### Computed change in volume per atom and distance to the site's neighbours for point defects in crystals that contain nitrogen

You'll find 15 point defects in crystals that contain nitrogen listed below together with their change in volume per atom and distance to the site's neighbours, each calculated with r2SCAN using the unnamed code.

| crystal | crystal structure | defect | change in volume (%) | mean distance to neighbours (Å) |
|---|---|---|---|---|
| Sc3InN | Pm-3m | 12.5% Pb | 0.101 | 3.1711 |
| GaIn3AsN3 | Cm | 8.33% S, +1% biaxial strain in the (11-20) plane | 3.274 | 2.5093 |
| Sc2GaIn2N5 | Cm | S-doped, cell of 30 atoms | 5.726 | 2.5079 |
| AlGa2As2N | Pm | Cd-doped, cell of 24 atoms | 1.234 | 2.4974 |
| ZrHfN2 | P4/mmm | 25% Pb, +1% biaxial strain in the (001) plane | 2.637 | 2.4275 |
| Zr3HfNb2N6 | P-6m2 | 8.33% Sn | 0.820 | 2.4009 |
| YSc4N5 | C2/m | 10% C | 1.220 | 2.3393 |
| Ti2CN | Pmmn | 6.25% Pb | 3.595 | 2.2599 |
| AlIn3N4 | P-43m | Cd-doped, cell of 32 atoms | 2.829 | 2.2429 |
| HfTiN2 | P-6m2 | Sn-doped, cell of 36 atoms | 1.729 | 2.2146 |
| AlN | wurtzite | Cd-doped, cell of 72 atoms | 1.327 | 2.1596 |
| AlGa5N6 | R3 | 16.7% O | 3.120 | 2.0074 |
| Ti2N | rutile | 25% V | -3.865 | 1.9985 |
| AlGa2N3 | P6_3mc | Zn-doped, cell of 48 atoms | 0.181 | 1.9944 |
| BN | wurtzite | Ni-doped, cell of 72 atoms | 2.054 | 1.7919 |

The change in volume per atom is largest for S-doped Sc2GaIn2N5, at 5.726 %, and smallest for Ti2N with 25% V, at -3.865 %. There is no obvious link between the change in volume per atom and the distance to the site's neighbours here.